The table we put together listed the formation energy and net spin moment per atom of 11 crystals that contain germanium, all calculated with PBE+U in VASP.

| crystal | structure | formation energy (eV/atom) | net moment per atom (μB) |
|---|---|---|---|
| Gd6Ag23Ge | Fm-3m | -0.21 | 1.50 |
| Gd2Ga3Ge4 | Cmce | -0.37 | 0.00 |
| Gd2Si3Ge | Pnma | -0.47 | 0.00 |
| CsGdGeSe4 | P2_12_12_1 | -1.43 | 1.00 |
| Zn3NiGe2O8 | Pmc2_1 | -1.82 | 0.14 |
| VCoGeO4 | Pnma | -1.92 | 0.00 |
| Rb6FeGe2O8 | P-1 | -1.95 | 0.23 |
| K2VGe3O9 | P6_3/m | -2.23 | 0.00 |
| BaVGe3O9 | P-6c2 | -2.42 | 0.00 |
| Sr3MnGe2O9 | C2/c | -2.61 | 0.20 |
| Sr3FeGe2O8 | C2/c | -2.64 | 0.29 |

When we split the table, the 7 crystals that contain oxygen averaged a net spin moment per atom of 0.12 μB and the rest one of 0.62 μB. The formation energies and net spin moments per atom in the table did not line up in any clear way. We should keep in mind that calculations of this kind do not settle whether all of these crystals can be made. Some are known only on paper.